We calculated the minimum direct gap, mean nearest-neighbour distance and electron affinity for 12 films that contain selenium and collected the results in the table below. The method was PBE, and the program was VASP 6.6.1.

```json
[
  {"crystal": "CsRbLu2Se4(010)", "crystal structure": "C2/m", "film": "10.4 Å", "minimum direct gap (eV)": 1.841, "mean nearest-neighbour distance (Å)": 2.937, "electron affinity (eV)": 2.198},
  {"crystal": "Hg2TeSe(11-20)", "crystal structure": "R3m", "film": "6.9 Å", "minimum direct gap (eV)": 0.656, "mean nearest-neighbour distance (Å)": 2.708, "electron affinity (eV)": 4.497},
  {"crystal": "Mg3Te2Se(10-10)", "crystal structure": "P6_3mc", "film": "7.8 Å", "minimum direct gap (eV)": 2.248, "mean nearest-neighbour distance (Å)": 2.645, "electron affinity (eV)": 3.453},
  {"crystal": "Cd3TeSe2(11-20)", "crystal structure": "P3m1", "film": "4.5 Å", "minimum direct gap (eV)": 1.889, "mean nearest-neighbour distance (Å)": 2.641, "electron affinity (eV)": 3.753},
  {"crystal": "CdSe2(001)", "crystal structure": "Pa-3", "film": "6.7 Å", "minimum direct gap (eV)": 1.155, "mean nearest-neighbour distance (Å)": 2.519, "electron affinity (eV)": 4.263},
  {"crystal": "Mg3TeSeS(11-20)", "crystal structure": "P3m1", "film": "6.4 Å", "minimum direct gap (eV)": 2.357, "mean nearest-neighbour distance (Å)": 2.512, "electron affinity (eV)": 3.287},
  {"crystal": "InCuSe2(11-20)", "crystal structure": "R3m", "film": "4.2 Å", "minimum direct gap (eV)": 1.182, "mean nearest-neighbour distance (Å)": 2.460, "electron affinity (eV)": 4.095},
  {"crystal": "Zn5TeSe2S2(100)", "crystal structure": "I-4m2", "film": "8.1 Å", "minimum direct gap (eV)": 1.488, "mean nearest-neighbour distance (Å)": 2.395, "electron affinity (eV)": 3.775},
  {"crystal": "MgZnSeS(11-20)", "crystal structure": "P3m1", "film": "4.1 Å", "minimum direct gap (eV)": 3.082, "mean nearest-neighbour distance (Å)": 2.334, "electron affinity (eV)": 3.234},
  {"crystal": "Y2SeO2(11-20)", "crystal structure": "P-3m1", "film": "7.7 Å", "minimum direct gap (eV)": 2.215, "mean nearest-neighbour distance (Å)": 2.329, "electron affinity (eV)": 2.272},
  {"crystal": "Zn5SeS4(11-20)", "crystal structure": "R3m", "film": "7.8 Å", "minimum direct gap (eV)": 2.274, "mean nearest-neighbour distance (Å)": 2.313, "electron affinity (eV)": 3.720},
  {"crystal": "BeSe(11-20)", "crystal structure": "–", "film": "11 Å, Se at the surface", "minimum direct gap (eV)": 3.125, "mean nearest-neighbour distance (Å)": 2.195, "electron affinity (eV)": 2.905}
]
```

Looking down the electron affinity column, we found the largest value for Hg2TeSe(11-20) (4.497 eV) and the smallest for CsRbLu2Se4(010) (2.198 eV). When we sorted the crystals by minimum direct gap, the electron affinity mostly went the other way: where the minimum direct gap was larger, the electron affinity was usually smaller. Not all crystals followed this. Compared with CsRbLu2Se4(010), Mg3TeSeS(11-20) had a larger minimum direct gap, 2.357 eV against 1.841 eV, and still a larger electron affinity, 3.287 eV against 2.198 eV. A close look at Mg3Te2Se(10-10) and Y2SeO2(11-20) was useful. Their minimum direct gap was almost equal, 2.248 eV and 2.215 eV, yet the electron affinity was 3.453 eV for Mg3Te2Se(10-10) and 2.272 eV for Y2SeO2(11-20).